For 6 crystals that contain zirconium, the volume per atom, density and band gap given here come from LDA calculations run in SIESTA 5.4.2. Unlike the other columns, the mean atomic mass follows directly from the formula.

```
crystal            volume per atom (Å³)  density (g/cm³)  mean atomic mass (u)  band gap (eV)
ZrReTe2S2 (P-6m2)                 21.82             7.57                    99          0.000
ZrSnSeS3 (P3m1)                   22.32             4.77                    64          0.353
ZrSnS4 (P-4m2)                    20.85             4.49                    56          0.000
ZrHf2NbO8 (C222)                  13.42             6.90                    56          0.000
Zr3N4 (Fd-3m)                     13.19             5.93                    47          0.411
SrZrO3 (Pnma)                     13.41             5.62                    45          3.702
```

In general, the mean atomic mass is lower where the band gap is larger. ZrSnSeS3 and ZrSnS4 go against this tendency: ZrSnSeS3 has the larger band gap (0.353 eV against 0.000 eV), yet its mean atomic mass is higher (64 u against 56 u). Averaged over the 3 crystals that contain sulfur, the band gap is 0.118 eV, compared with 1.371 eV for the rest.

With LDA, calculated volumes tend to be slightly too small. The densities are correspondingly slightly too high. The calculations cover crystals that may never have been made. They do not show which of them can be prepared.